## Calculated volume per atom, density and formation energy for crystals of space group Pm that contain nitrogen

Listed are 12 crystals of space group Pm that contain nitrogen with their volume per atom, density and formation energy, as calculated in VASP with PBE. The mean atomic mass came from the formula, not from the calculations.

| crystal | volume per atom (Å³) | density (g/cm³) | formation energy (eV/atom) | mean atomic mass (u) |
|---|---|---|---|---|
| Ta4NbWCN5 | 11.544 | 13.0 | -0.9520 | 90 |
| In8As3N5 | 20.252 | 6.2 | 0.1265 | 76 |
| Ta3Nb3C5N | 12.025 | 10.3 | -0.3445 | 75 |
| Hf4Ti2C3N3 | 11.456 | 10.7 | -1.3812 | 74 |
| TaNb2CN2 | 11.777 | 9.6 | -0.8952 | 68 |
| AlIn3AsN3 | 17.421 | 5.8 | -0.1335 | 61 |
| AlGa3In4SbN7 | 15.371 | 6.2 | -0.0935 | 57 |
| AlGa3In4AsN7 | 14.882 | 6.1 | -0.1802 | 54 |
| AlGa3In4PN7 | 14.638 | 5.8 | -0.2141 | 52 |
| Ge5SnN8 | 13.384 | 5.3 | 0.0583 | 42 |
| Ti4Nb2C3N3 | 10.382 | 6.1 | -1.1008 | 38 |
| Al4Ga4P3N5 | 14.368 | 4.0 | -0.5326 | 34 |

In volume per atom, the table spanned 10.382 Å³ (Ti4Nb2C3N3) to 20.252 Å³ (In8As3N5). Where the volume per atom was larger, the formation energy was mostly higher too. The comparison of AlGa3In4AsN7 with Ge5SnN8 ran the other way. With 14.882 Å³ against 13.384 Å³, AlGa3In4AsN7 had the larger volume per atom, yet its formation energy of -0.1802 eV/atom was lower than the 0.0583 eV/atom of Ge5SnN8. Averaged over the 3 crystals that contain arsenic, the volume per atom was 17.518 Å³. For the rest it was 12.772 Å³.